Using the unnamed code with r2SCAN, I calculated the electron affinity, surface energy and band gap of 9 films with (10-11) faces that contain oxygen, and these are the values.

| crystal | crystal structure | film | electron affinity (eV) | surface energy (J/m²) | band gap (eV) |
|---|---|---|---|---|---|
| Sc2O3(10-11) | P-3m1 | 10.3 Å | 1.745 | 2.061 | 1.85 |
| ScInO3(10-11) | R-3 | 13.2 Å | 3.505 | 1.804 | 2.84 |
| CaSnO3(10-11) | R-3 | 18.2 Å | 2.450 | 1.459 | 2.77 |
| GeO2(10-11) | P3_121 | 6.9 Å | 5.718 | 1.363 | 2.27 |
| TiFeO3(10-11) | R-3 | 8.3 Å | 3.862 | 1.267 | 0.20 |
| TiZnO3(10-11) | R-3 | 12.5 Å | 3.695 | 1.263 | 3.26 |
| ZrGe2O6(10-11) | P-31m | 12.4 Å | 3.628 | 1.257 | 3.76 |
| ZnGeO3(10-11) | R-3 | 4.1 Å | 3.923 | 0.925 | 2.84 |
| Ag6TeO6(10-11) | R-3 | 10.0 Å | 5.130 | 0.484 | 0.45 |

GeO2(10-11) has the largest electron affinity in the table (5.718 eV), and Sc2O3(10-11) has the smallest electron affinity (1.745 eV). Broadly, the surface energy falls as the electron affinity rises across the table, though not in every case.

GeO2(10-11) and ZrGe2O6(10-11) go against this. GeO2(10-11) has the larger electron affinity of the two (5.718 eV against 3.628 eV), but its surface energy of 1.363 J/m² is higher than the 1.257 J/m² of ZrGe2O6(10-11). Split by whether they contain germanium, the crystals give mean electron affinities of 4.423 eV (the 3 that do) and 3.398 eV (the rest).